Here are the maximum atomic spin moment, surface energy and band gap I got for 9 films that contain oxygen. All values were calculated in VASP with PBE.

```
crystal         crystal structure    film  max. spin moment of an atom (μB)  surface energy (J/m²)  band gap (eV)
KGdSeO(11-20)                 R3m   3.8 Å                             6.776                    0.3            2.1
V2Mn2O7(110)                 C2/m  10.2 Å                             4.345                    0.4            0.8
MnZnTeO(11-20)               P3m1   3.9 Å                             4.343                   -0.1            0.9
Fe2NiO3(001)               I4/mmm   6.5 Å                             3.664                    0.4            0.0
Sr2MnO4(001)               I4/mmm  12.5 Å                             2.635                    0.5            0.0
Na2CoRuO4(010)               C2/m   7.6 Å                             2.586                    1.0            0.0
SrRuO3(001)                  Pnma  11.2 Å                             1.453                    1.0            0.0
VO2(100)                 P4_2/mnm   4.6 Å                             1.039                    0.6            0.0
TiTaO4(010)                  Cmmm  10.2 Å                             0.595                    0.4            0.0
```

Crystals with a higher surface energy mostly had a smaller band gap. One exception was KGdSeO(11-20): its surface energy was higher than that of MnZnTeO(11-20) (0.3 J/m² against -0.1 J/m²), yet its band gap was larger (2.1 eV against 0.9 eV). I split the table into the 3 crystals that contain manganese and the remainder. The mean surface energy was 0.3 J/m² for the first group and 0.6 J/m² for the second.